We calculated substitution energy, distance to the site's neighbours and change in volume per atom for 10 zinc-doped crystals that contain antimony with PET-OMat-S in UPET, and the results are collected in the table below.

| crystal | crystal structure | defect | substitution energy (eV) | mean distance to neighbours (Å) | change in volume (%) |
|---|---|---|---|---|---|
| Al2SbAs | R3m | Zn-doped, cell of 32 atoms | 0.47 | 2.567 | −0.1 |
| Ga6Sb5As | Pmm2 | Zn-doped, cell of 24 atoms | 0.28 | 2.642 | −0.6 |
| Al8SbAs7 | C2 | Zn-doped, cell of 32 atoms | 0.79 | 2.515 | 0.0 |
| GaIn2Sb2As | P3m1 | Zn-doped, cell of 24 atoms | 0.26 | 2.595 | −2.3 |
| Mg2CuAgSb2 | R3m | Zn-doped, cell of 24 atoms | 0.56 | 2.828 | 1.8 |
| GaSb | R3m | Zn-doped, −1.5% biaxial strain in the (111) plane, cell of 32 atoms | 0.16 | 2.631 | −0.2 |
| AlSb | zinc blende | Zn-doped, cell of 32 atoms | 0.37 | 2.659 | −0.1 |
| AlGaBiSb | P3m1 | Zn-doped, +0.75% biaxial strain in the (0001) plane, cell of 36 atoms | 0.14 | 2.714 | −0.2 |
| Al3Sb2P | Imm2 | Zn-doped, cell of 30 atoms | 0.52 | 2.567 | 0.0 |
| Al3InSb3As | R3m | Zn-doped, cell of 32 atoms | 0.00 | 2.629 | −1.7 |

Sorting by substitution energy mostly sorts by change in volume per atom as well: crystals with a higher substitution energy generally show a larger change in volume per atom. The trend breaks for Zn-doped GaIn2Sb2As and Zn-doped AlGaBiSb. With 0.26 eV against 0.14 eV, the substitution energy of Zn-doped GaIn2Sb2As is higher, while its change in volume per atom of −2.3 % is smaller than the −0.2 % of Zn-doped AlGaBiSb.

Zn-doped Al8SbAs7 comes out on top for substitution energy with 0.79 eV, while Zn-doped Al3InSb3As sits at the bottom with 0.00 eV. Taking the 4 crystals that contain gallium as one group, their mean substitution energy is 0.21 eV, while the rest of the table averages 0.45 eV. Defect energies are for neutral defects, with atoms exchanged with the pure elements.